The table lists the formation energy, volume per atom, lattice parameter c and density of 6 crystals of space group P4mm that contain hydrogen, calculated with PBE+D3(BJ) in Quantum ESPRESSO.

| crystal | formation energy (eV/atom) | volume per atom (Å³) | c (Å) | density (g/cm³) |
|---|---|---|---|---|
| Ba2HgSnH8 | −0.1368 | 14.09 | 10.13 | 5.911 |
| Ba2CdSnH8 | −0.1674 | 14.18 | 10.00 | 5.015 |
| Ba2SnPbH8 | −0.1760 | 15.25 | 10.16 | 5.523 |
| Ba2SrSnH8 | −0.3593 | 15.26 | 9.78 | 4.434 |
| Ba2CaSnH8 | −0.3602 | 14.50 | 9.69 | 4.212 |
| Ca2H2BrCl | −1.5972 | 17.50 | 7.27 | 3.123 |

- A higher density is, for the most part, accompanied by a larger lattice parameter c.
- The tendency does not hold for Ba2HgSnH8 and Ba2SnPbH8. Although Ba2HgSnH8 has a higher density (5.911 g/cm³, against 5.523 g/cm³ for Ba2SnPbH8), its lattice parameter c of 10.13 Å is smaller than the 10.16 Å of Ba2SnPbH8.
- In terms of lattice parameter c, Ba2SnPbH8 (10.16 Å) and Ca2H2BrCl (7.27 Å) mark the two ends of the range.